For 14 films with (11-20) faces that contain oxygen, the mean nearest-neighbour distance and surface energy were calculated with SevenNet-0, using SevenNet, and are collected in the following table.

\begin{tabular}{lrrrr}
\hline
crystal & crystal structure & film & mean nearest-neighbour distance (Å) & surface energy (J/m²) \\
\hline
MgZnO2(11-20) & P3m1 & 4.9 Å & 1.9254 & 1.16 \\
ZrGe2O6(11-20) & P-31m & 9.8 Å & 1.8972 & 1.05 \\
La2LuYO6(11-20) & P3m1 & 5.6 Å & 2.1971 & 1.09 \\
LuYO3(11-20) & P3m1 & 5.4 Å & 2.1453 & 1.50 \\
AlBiO3(11-20) & R-3 & 5.0 Å & 1.9152 & 0.61 \\
LiTaO3(11-20) & R3c & 10.3 Å & 1.9102 & 1.14 \\
LaYO3(11-20) & P3m1 & 7.6 Å & 2.2332 & 0.94 \\
CoPtO2(11-20) & R-3m & 8.4 Å & 1.9024 & 0.55 \\
ScGaO3(11-20) & R3c & 5.2 Å & 1.9381 & 1.14 \\
MgZnCdO3(11-20) & P3m1 & 9.4 Å & 2.0505 & 1.21 \\
CdO(11-20) & wurtzite & 5.5 Å & 2.1512 & 0.66 \\
LiTaO2(11-20) & P6\_3/mmc & 5.8 Å & 2.0079 & 1.49 \\
LaOF(11-20) & R-3m & 4.0 Å & 2.2879 & 0.67 \\
HgSnCO(11-20) & R3m & 10.9 Å & 2.0881 & 0.61 \\
\hline
\end{tabular}

The surface energy ranges from 0.55 J/m² for CoPtO2(11-20) to 1.50 J/m² for LuYO3(11-20). Within this table, the mean nearest-neighbour distance gives no clear indication of the surface energy. ZrGe2O6(11-20) and CoPtO2(11-20) have nearly the same mean nearest-neighbour distance (1.8972 Å and 1.9024 Å), but clearly different surface energies: 1.05 J/m² and 0.55 J/m².